**Calculated minimum direct gap and ionisation energy of films with (110) faces**

Below are the calculated minimum direct gap and ionisation energy of 18 films with (110) faces. All values were obtained with PBE in SIESTA 5.4.2. The crystal structures had been relaxed beforehand with PBEsol.

| crystal | crystal structure | film | minimum direct gap (eV) | ionisation energy (eV) |
|---|---|---|---|---|
| Mg2ZnSnO4(110) | I4mm | 8.7 Å | 2.020 | 4.7 |
| WSiO4(110) | I4_1md | 4.3 Å | 0.656 | 5.8 |
| YAuPb(110) | half-Heusler | 4.8 Å | 0.601 | 3.6 |
| SnSe(110) | rock salt | 8.4 Å | 0.757 | 4.5 |
| MgZnHF3(110) | Cmcm | 9.0 Å | 5.590 | 7.6 |
| BN(110) | zinc blende | 8.9 Å | 2.692 | 6.7 |
| GeO2(110) | C222_1 | 4.4 Å | 3.568 | 8.1 |
| Na3Li3I2Cl4(110) | P2/m | 10.4 Å | 3.452 | 5.7 |
| InCuSe2(110) | I-42d | 4.1 Å | 1.451 | 5.3 |
| NaLaS2(110) | I4_1/amd | 8.1 Å | 2.439 | 4.5 |
| ScInN2(110) | P4/mmm | 4.5 Å | 0.619 | 3.6 |
| GaN(110) | zinc blende | 9.5 Å | 1.759 | 5.6 |
| CdGeAs2(110) | I-42d | 6.3 Å | 0.475 | 5.0 |
| ZnSiAs2(110) | I-42d | 7.9 Å | 0.888 | 5.1 |
| Mg2As2O7(110) | C2/m | 10.2 Å | 3.439 | 7.4 |
| Pb4Se3S(110) | P4/mmm | 15.1 Å | 0.716 | 4.4 |
| InN(110) | zinc blende | 10.6 Å | 0.536 | 5.1 |
| ZnSe2(110) | Pa-3 | 4.4 Å | 1.244 | 5.2 |

At 5.590 eV, the minimum direct gap of MgZnHF3(110) is the largest in the set. That of CdGeAs2(110), 0.475 eV, is the smallest. As a rule, though with exceptions, the crystals with a larger minimum direct gap also have a higher ionisation energy. The tendency does not hold for NaLaS2(110) and WSiO4(110). The minimum direct gap of NaLaS2(110) is larger, 2.439 eV against 0.656 eV, but its ionisation energy, 4.5 eV, is lower than that of WSiO4(110), 5.8 eV. For the 3 crystals that contain magnesium, the mean minimum direct gap is 3.683 eV. For the remaining crystals it is 1.457 eV.